### Survey of substitution energy and density of states near the Fermi level across point defects in crystals that contain titanium

Listed below are 13 point defects in crystals that contain titanium together with their substitution energy and density of states near the Fermi level, each obtained from a PBE calculation in VASP.

```
crystal    crystal structure                                                               defect  substitution energy (eV)  DOS within 0.4 eV of the Fermi level (states/eV per atom)
TiSi2                   Fddd  As-doped, +2.4% biaxial strain in the (001) plane, cell of 36 atoms                      -0.1                                                       0.35
ZrTi3Si4                  Pm                                           Mg-doped, cell of 32 atoms                       2.2                                                       0.45
TiAl6Pt2              I4/mmm                                           Zn-doped, cell of 36 atoms                       0.8                                                       0.60
TiCrAlC               P6_3mc                                           Zr-doped, cell of 32 atoms                       0.7                                                       0.58
ZrTi2N3               I4/mmm                                           Sn-doped, cell of 30 atoms                       6.1                                                       0.39
TiTa2NbC4                R3m                                           Hf-doped, cell of 32 atoms                      -0.1                                                       0.32
TiPdGe                 P-62m                                           Si-doped, cell of 27 atoms                      -0.4                                                       0.66
TiAu4                   I4/m                                           Mo-doped, cell of 30 atoms                       2.8                                                       0.60
TiSiGe                  F222                                           Ga-doped, cell of 36 atoms                       0.1                                                       0.40
TiB                     Pnma                                            C-doped, cell of 32 atoms                       0.3                                                       0.53
Ti5C2N3                 C2/m                                           Pb-doped, cell of 30 atoms                       9.3                                                       0.37
Ti2CdPb                 Pmmm                                           In-doped, cell of 32 atoms                      -0.2                                                       0.91
Ti3NbC4                 R-3m                                            N-doped, cell of 32 atoms                      -1.8                                                       0.27
```

The substitution energy and the density of states near the Fermi level do not appear to be related in any consistent way here. Among the crystals that contain carbon, 4 in all, the mean density of states near the Fermi level comes to 0.39 states/eV per atom, whereas the other entries give a mean of 0.54 states/eV per atom. In terms of density of states near the Fermi level, In-doped Ti2CdPb (0.91 states/eV per atom) and N-doped Ti3NbC4 (0.27 states/eV per atom) mark the two ends of the range.

Energies are quoted for neutral defects and refer to atoms being exchanged with the pure elements.